**Crystals that contain hafnium: computed elastic constant C11, minimum optical phonon frequency and elastic constant C13**

The following table holds the elastic constant C11, minimum optical phonon frequency and elastic constant C13 of 14 crystals that contain hafnium. All values come from calculations with MACE-MPA-0 in MACE.

```
crystal,C11 (GPa),min. optical phonon at Γ (cm⁻¹),C13 (GPa)
Hf2BC (R-3m),354.9,110.60,145.59
HfO2 (rutile),265.3,96.45,148.23
HfWMoC2 (R3m),430.9,87.24,189.71
Ba3ZrHf2O9 (P-3m1),276.5,84.72,99.03
HfCr2N3 (I4/mmm),358.3,83.20,133.95
Zr3HfO8 (R-3m),347.7,77.16,206.60
HfAl8Co4 (I4/mmm),298.3,75.10,57.07
Hf4NbN5 (R-3m),434.5,69.70,215.94
Ba3ZrHf2O9 (P4/mmm),296.3,65.68,85.82
Hf3W2Si3 (P6_3/mcm),367.1,53.15,72.33
Sr3HfRuO7 (I4mm),240.7,51.85,90.51
Zr2HfTiSe8 (P-42m),128.8,50.19,57.26
Ba2ZrHfAs4 (P4mm),36.4,39.13,18.73
HfSi7C8 (R3m),357.2,21.35,84.74
```

In most cases a higher elastic constant C13 comes with a higher minimum optical phonon frequency. A case that does not fit is the comparison of Hf4NbN5 (elastic constant C13 215.94 GPa, minimum optical phonon frequency 69.70 cm⁻¹) with Hf2BC (elastic constant C13 145.59 GPa, minimum optical phonon frequency 110.60 cm⁻¹), where the higher elastic constant C13 is accompanied by a lower minimum optical phonon frequency. Among the crystals, Hf2BC reaches the highest minimum optical phonon frequency with 110.60 cm⁻¹, while HfSi7C8 shows the lowest minimum optical phonon frequency with 21.35 cm⁻¹. The elastic constant C13 barely separates Ba3ZrHf2O9 (P4/mmm) (85.82 GPa) from HfSi7C8 (84.74 GPa), while the minimum optical phonon frequency does: 65.68 cm⁻¹ against 21.35 cm⁻¹.

These calculations do not show whether all of these crystals can be made, and some of them exist only on paper.